The minimum direct gap and effective electron mass of 6 crystals that contain tin were computed with GPAW 26.7.0, using PBE+D3, and are shown in the following table. We took the crystal structures from an earlier relaxation with PBEsol. The mean atomic mass column needs no calculation, since it follows from the formula alone.

| crystal | mean atomic mass (u) | minimum direct gap (eV) | electron mass (mₑ) |
|---|---|---|---|
| GeSn3O8 (C2/m) | 46.4 | 1.02 | 0.19 |
| SiSnS4 (C2) | 45.8 | 1.67 | 0.67 |
| Sn3N4 (P31c) | 58.9 | 0.36 | 0.10 |
| Si3SnO8 (C2) | 27.6 | 3.59 | 0.76 |
| SnO2 (I4_1/amd) | 50.2 | 1.73 | 0.22 |
| SiSnSe4 (C2) | 77.1 | 1.01 | 0.39 |

Of the crystals in the table, Si3SnO8 has the largest effective electron mass (0.76 mₑ) and Sn3N4 the smallest (0.10 mₑ). If one sorts the crystals by effective electron mass, the minimum direct gap mostly increases along with it: a larger effective electron mass tends to come with a larger minimum direct gap. Compare SiSnS4 with SnO2. The effective electron mass of SiSnS4 is larger (0.67 mₑ against 0.22 mₑ), while its minimum direct gap is smaller (1.67 eV against 1.73 eV), contrary to the tendency. If we separate the 3 crystals that contain silicon from the rest, their mean effective electron mass is 0.61 mₑ, against 0.17 mₑ for the rest.